## The band gap, density and volume per atom of crystals that contain arsenic

For 10 crystals that contain arsenic, the table gives the band gap, density and volume per atom as r2SCAN calculations in VASP yield them. The formula alone determines the mean atomic mass, so this column is not a calculated result.

```
crystal           band gap (eV)  density (g/cm³)  mean atomic mass (u)  volume per atom (Å³)
InAs (Fd-3m)               0.00             7.00                    95                  22.5
Ga4Sb3As (P-43m)           0.11             5.47                    90                  27.3
B2BiAs (P-4m2)             0.49             7.51                    76                  16.9
InBAs2 (P-4m2)             0.07             5.62                    69                  20.3
Ga3BAs4 (Pmm2)             0.75             5.33                    65                  20.2
GaAlAs2 (P4/mmm)           0.00             5.50                    62                  18.6
As2S (P6_3/mmc)            0.00             5.08                    61                  19.8
GaBAs2 (P-4m2)             0.77             5.33                    58                  17.9
BAs (P-6m2)                0.82             3.62                    43                  19.6
B6As (Pm-3m)               0.00             3.22                    20                  10.3
```

In this set, the band gap does not follow the mean atomic mass in any recognizable way.